## Crystals of space group Pm that contain selenium: lattice parameter b, density and mean nearest-neighbour distance

This table holds calculated lattice parameter b, density and mean nearest-neighbour distance of 14 crystals of space group Pm that contain selenium. Method: PBE+D3(BJ), program: VASP 6.6.1.

```
crystal       b (Å)  density (g/cm³)  mean nearest-neighbour distance (Å)
Bi2Sb2Te5Se    4.29            7.207                                 2.97
Bi2Sb2Te3Se3   4.21            7.144                                 2.95
ZrSn3Te2Se6    3.82            6.059                                 2.75
W2Mo2Te7Se     3.45            8.821                                 2.69
W2Mo2Te5Se3    3.37            8.624                                 2.66
Mo2Te3Se       3.41            7.803                                 2.65
HfPtTe2Se2     3.83            8.922                                 2.62
Ga4In4Se5S3    3.83            4.934                                 2.48
VW3Se6S2       3.25            8.310                                 2.47
Ti3WSe5S3      3.34            5.748                                 2.46
Hf2W2SeS7      3.30            7.319                                 2.45
Mo2Sn2SeS7     3.40            5.022                                 2.40
V2Re2SeS7      3.10            6.448                                 2.37
ZrHfSe3O3      3.32            6.273                                 2.09
```

The largest lattice parameter b belongs to Bi2Sb2Te5Se (4.29 Å), the smallest to V2Re2SeS7 (3.10 Å). A larger lattice parameter b is mostly found in crystals whose mean nearest-neighbour distance is larger. The trend fails for W2Mo2Te5Se3 against Ga4In4Se5S3. Mean nearest-neighbour distance: 2.66 Å and 2.48 Å. Lattice parameter b: 3.37 Å and 3.83 Å. So W2Mo2Te5Se3 has the larger mean nearest-neighbour distance, yet its lattice parameter b is smaller. Among the 7 crystals that contain tellurium, the mean lattice parameter b is 3.77 Å. Among the others it is 3.36 Å.

Whether each of these crystals can be made is beyond what these calculations show. Some are known only on paper.